For 7 films that contain carbon, I calculated the density of states near the Fermi level and work function with PBE+D3(BJ) in CP2K. The results are in the table below. The crystal structures had been relaxed beforehand with PBE.

| crystal | crystal structure | film | DOS within 0.2 eV of the Fermi level (states/eV per atom) | work function (eV) |
|---|---|---|---|---|
| LaC2(001) | – | 13 Å, C at the surface | 0.319 | 3.9 |
| K2Ge2CS(11-20) | P3m1 | 5.2 Å | 0.215 | 1.5 |
| La2BC3(001) | – | 13 Å, B at the surface | 0.418 | 5.7 |
| La2GeC3(001) | – | 13 Å, Ge at the surface | 0.344 | 4.9 |
| La2SiC3(001) | – | 13 Å, Si at the surface | 0.362 | 5.1 |
| Si3C(11-20) | P3m1 | 5.1 Å | 0.500 | 5.3 |
| Si3GeC2(100) | I-4m2 | 6.6 Å | 0.195 | 4.6 |

The highest density of states near the Fermi level belongs to Si3C(11-20) (0.500 states/eV per atom), and the lowest density of states near the Fermi level to Si3GeC2(100) (0.195 states/eV per atom). The density of states near the Fermi level and the work function tend to rise together: crystals with a higher density of states near the Fermi level mostly show a larger work function.

For LaC2(001) and Si3GeC2(100) the tendency is reversed. The density of states near the Fermi level is 0.319 states/eV per atom for LaC2(001) and 0.195 states/eV per atom for Si3GeC2(100), while the work function is 3.9 eV and 4.6 eV, so that the work function of LaC2(001) is smaller despite its higher density of states near the Fermi level. Of the crystals in the table, 3 contain germanium. Their mean density of states near the Fermi level is 0.251 states/eV per atom, while that of the others is 0.400 states/eV per atom.